Listed here are 15 crystals that contain zinc with their bulk modulus, volume per atom and band gap. The values were calculated with PBEsol, using the unnamed plane-wave code.

\begin{tabular}{lrrrr}
\hline
crystal & structure & bulk modulus (GPa) & volume per atom (Å³) & band gap (eV) \\
\hline
ZnAlGaO4 & Imma & 193.82 & 9.91 & 3.164 \\
ZnAlIr4B4 & C2/m & 257.14 & 11.08 & 0.000 \\
Zn2CdC3N6 & C2/m & 113.41 & 11.27 & 2.085 \\
Zn3GaN4 & P-43m & 155.66 & 11.50 & 0.000 \\
Zn2HgO3 & R-3m & 140.19 & 11.94 & 0.405 \\
ZnCd3O4 & Pm-3m & 152.50 & 12.23 & 0.000 \\
Zn2CdO3 & P3m1 & 125.29 & 13.08 & 0.000 \\
ZnAl4Ni & I422 & 109.10 & 14.57 & 0.000 \\
Zn2AlAgS3O & Cm & 81.85 & 17.72 & 1.024 \\
Cu2ZnSnS4 & I-42m & 79.81 & 19.41 & 0.000 \\
Zn6Te5Se & C2/m & 65.13 & 21.96 & 0.000 \\
Zn5Te2Se3 & R3m & 57.64 & 24.55 & 0.498 \\
Zn5CdTe3Se3 & P31m & 54.45 & 26.00 & 0.563 \\
Mg2Zn5Te6S & R3m & 47.02 & 28.03 & 0.717 \\
HgZnTe2 & P6\_3mc & 44.66 & 31.11 & 0.000 \\
\hline
\end{tabular}

The bulk modulus is highest for ZnAlIr4B4 and lowest for HgZnTe2, the two values being 257.14 GPa and 44.66 GPa. There is a general tendency for the volume per atom to be smaller in crystals with a higher bulk modulus.

Compared with Zn2CdC3N6, ZnCd3O4 has the higher bulk modulus (152.50 GPa against 113.41 GPa) and yet the larger volume per atom (12.23 Å³ against 11.27 Å³). Averaged over the 5 crystals that contain tellurium, the bulk modulus is 53.78 GPa. The remaining crystals average 140.88 GPa. Calculations with PBEsol usually underestimate band gaps relative to measured values.